The change in volume per atom and substitution energy of indium-doped crystals

The table lists 9 indium-doped crystals. For each one it gives the change in volume per atom and substitution energy. All values were calculated with PBE in the unnamed code.

| crystal | crystal structure | defect | change in volume (%) | substitution energy (eV) |
|---|---|---|---|---|
| HfSiN2O | P2_1 | In-doped, cell of 30 atoms | 4.565 | 5.45 |
| BaTiO3 | P6_3/mmc | In-doped, cell of 30 atoms | 3.926 | 6.30 |
| Zn3CdO4 | Cm | In-doped, cell of 32 atoms | 2.207 | 0.20 |
| NiPdSi2 | Pmn2_1 | In-doped, cell of 32 atoms | 2.110 | 0.72 |
| VAl3 | I4/mmm | In-doped, cell of 36 atoms | 1.479 | 1.24 |
| Sc2GeTe4 | I-4m2 | In-doped, cell of 35 atoms | 1.265 | -0.08 |
| GaSb | zinc blende | In-doped, cell of 32 atoms | 1.260 | 0.17 |
| Si3Ge5Sn2 | R3m | In-doped, cell of 30 atoms | -0.329 | 0.21 |
| Sn4As3 | R-3m | In-doped, cell of 28 atoms | -0.508 | 0.04 |

In-doped BaTiO3 has the highest substitution energy in the table, at 6.30 eV. In-doped Sc2GeTe4 has the lowest, at -0.08 eV. Crystals with a larger change in volume per atom mostly have a higher substitution energy as well. The rule is not strict, though. Not every crystal fits. In-doped Zn3CdO4 has a larger change in volume per atom than In-doped VAl3, 2.207 % against 1.479 %. Yet its substitution energy is lower, 0.20 eV against 1.24 eV. In-doped Sc2GeTe4 and In-doped Si3Ge5Sn2 also go against the trend. In-doped Sc2GeTe4 has the larger change in volume per atom, 1.265 % against -0.329 %. Yet its substitution energy is lower, at -0.08 eV against 0.21 eV. The 3 crystals that contain oxygen have a mean substitution energy of 3.98 eV. The others average 0.38 eV. The defects are neutral. Their energies are for atoms exchanged with the pure elements.